For 8 crystals that contain lead, the formation energy and volume per atom were calculated with PBEsol, using VASP 6.6.1. The results are given in the table below. No calculation was needed for the mean atomic mass, since it follows from the formula.

| crystal | structure | formation energy (eV/atom) | volume per atom (Å³) | mean atomic mass (u) |
|---|---|---|---|---|
| CaRuPbO4 | I4mm | -1.6213 | 13.0 | 58.9 |
| Si7Ge3Pb2 | Cm | 0.1940 | 23.1 | 69.1 |
| Rb2PbO2 | P2_12_12_1 | -1.2655 | 24.6 | 82.0 |
| Si5Pb3 | Amm2 | 0.3890 | 26.5 | 95.3 |
| SrPb3Se2S2 | R-3m | -0.9128 | 27.5 | 116.4 |
| Nb3Pb | Cu3Au type | 0.1474 | 18.6 | 121.5 |
| CdPbBi2 | P-4m2 | 0.0552 | 29.2 | 184.4 |
| CdAuPb8 | C222 | 0.0217 | 28.9 | 196.7 |

Knowing the formation energy of a crystal in this table says little about its mean atomic mass. The formation energy ranges from -1.6213 eV/atom for CaRuPbO4 to 0.3890 eV/atom for Si5Pb3.